The table lists mean nearest-neighbour distance, Young's modulus, bulk modulus and minimum optical phonon frequency for 9 crystals of space group Imm2. All values were obtained from PET-OMat-S calculations in UPET.

\begin{tabular}{lrrrr}
\hline
crystal & mean nearest-neighbour distance (Å) & Young's modulus (GPa) & bulk modulus (GPa) & min. optical phonon at Γ (cm⁻¹) \\
\hline
Ti3WCN & 2.0564 & 191 & 185.78 & 147.04 \\
Si7GeC6 & 1.9313 & 336 & 173.92 & 116.91 \\
Hf3MoN4 & 2.2200 & 369 & 266.12 & 114.48 \\
TaNb2CN2 & 2.1809 & 378 & 291.06 & 112.17 \\
Ti2TaAl8W & 2.7034 & 174 & 122.05 & 100.49 \\
GaB2Sb2As & 2.2290 & 141 & 82.19 & 88.92 \\
CoNiRuGe6 & 2.4729 & 84 & 116.60 & 82.47 \\
SiGe9 & 2.4677 & 106 & 58.02 & 65.64 \\
Ge2Pb5C3 & 2.4256 & 66 & 53.66 & 23.21 \\
\hline
\end{tabular}

Mean nearest-neighbour distances range from 1.9313 Å for Si7GeC6 to 2.7034 Å for Ti2TaAl8W. Where the minimum optical phonon frequency is higher, the mean nearest-neighbour distance is usually smaller. An exception is Ti2TaAl8W, whose minimum optical phonon frequency of 100.49 cm⁻¹ exceeds that of Ge2Pb5C3 (23.21 cm⁻¹), yet whose mean nearest-neighbour distance (2.7034 Å) is larger than that of Ge2Pb5C3 (2.4256 Å).